Mean nearest-neighbour distance and band gap of crystals of three elements

I calculated the mean nearest-neighbour distance and band gap of 9 crystals of three elements with HSE06, using the unnamed plane-wave code, and the table lists the results. Of the quantities listed, only the mean atomic mass is not a calculated value, because it is given by the formula.

```
crystal           structure  mean nearest-neighbour distance (Å)  band gap (eV)  mean atomic mass (u)
ZrSnO4                 C2/m                                1.990            5.2                    46
BaZrO3     cubic perovskite                                2.270            4.7                    55
Cu8SeO3               F-43m                                1.906            2.1                    53
Mg2Hg3Te5             I-4m2                                2.815            1.0                   129
Ca3SiO                Pm-3m                                2.546            0.5                    33
Hf3TiN4                Pmmm                                2.211            0.0                    80
NiAuSn2               P-3m1                                2.634            0.0                   123
Cu3AsSe4              P-43m                                2.411            0.0                    73
Ta2Al3Rh           P6_3/mmc                                2.609            0.0                    91
```

Where one crystal has a larger mean nearest-neighbour distance than another, its mean atomic mass is usually higher too. Compare Ca3SiO and Hf3TiN4. Although the mean nearest-neighbour distance of Ca3SiO (2.546 Å) is larger than that of Hf3TiN4 (2.211 Å), the mean atomic mass of Ca3SiO (33 u) is lower than that of Hf3TiN4 (80 u).